The table below gives the density, band gap and volume per atom for 7 crystals of space group P2_13 that contain sulfur. All numbers come from LDA calculations run in GPAW. LDA usually gives volumes slightly smaller than measured. So the densities come out slightly too high.

| crystal | density (g/cm³) | band gap (eV) | volume per atom (Å³) |
|---|---|---|---|
| TiSO | 4.208 | 1.20 | 12.62 |
| CoAsS | 6.768 | 0.86 | 13.57 |
| PdAsS | 6.964 | 0.00 | 16.96 |
| NiSbS | 7.228 | 0.00 | 16.27 |
| PdSbS | 7.570 | 0.00 | 19.03 |
| HfSO | 8.577 | 2.63 | 14.62 |
| IrSbS | 10.761 | 1.23 | 17.80 |

PdSbS has a volume per atom of 19.03 Å³. This is the largest volume per atom in the table. TiSO has the smallest volume per atom, at 12.62 Å³. Most crystals with a larger volume per atom also show a higher density. This does not have to hold for every pair.

The trend does not hold for PdAsS and HfSO. PdAsS has a volume per atom of 16.96 Å³, while HfSO has 14.62 Å³. However, PdAsS has a density of 6.964 g/cm³, which is lower than the 8.577 g/cm³ of HfSO. To find the density, we divide the mean atomic mass by the volume per atom. The mass is given in u and the volume in Å³. Multiplying by 1.6605 converts the result to g/cm³. The mean volume per atom differs between two groups. It is 17.70 Å³ for the 3 crystals that contain antimony. It is 14.44 Å³ for the others.